Computed minimum direct gaps for crystals of three elements

The table that follows gathers 6 crystals of three elements together with their minimum direct gaps. The values are not measured but calculated, with AM05 as implemented in Quantum ESPRESSO. The crystal structures used here had previously been relaxed with rev-vdW-DF2. Unlike the other columns, the mean atomic mass requires no calculation of the kind described here, since it is fixed by the formula.

```
crystal,structure,mean atomic mass (u),minimum direct gap (eV)
Ge2Bi2Te5,R3m,133.5,0.352
GeBi4Te7,P-3m1,150.1,0.400
HgPbSe2,R3m,141.4,0.470
CdPbSe2,R3m,119.4,1.117
ZnPbO2,P4mm,76.1,1.886
ZnSnO2,P4mm,54.0,1.921
```

Looking down the table, I see that the crystals with a larger minimum direct gap mostly show a lower mean atomic mass. A counterexample: GeBi4Te7 (minimum direct gap 0.400 eV, mean atomic mass 150.1 u) and Ge2Bi2Te5 (minimum direct gap 0.352 eV, mean atomic mass 133.5 u). The minimum direct gap of GeBi4Te7 is larger, yet its mean atomic mass is higher. Of the crystals in the table, ZnSnO2 has the largest minimum direct gap, 1.921 eV, and Ge2Bi2Te5 the smallest, 0.352 eV.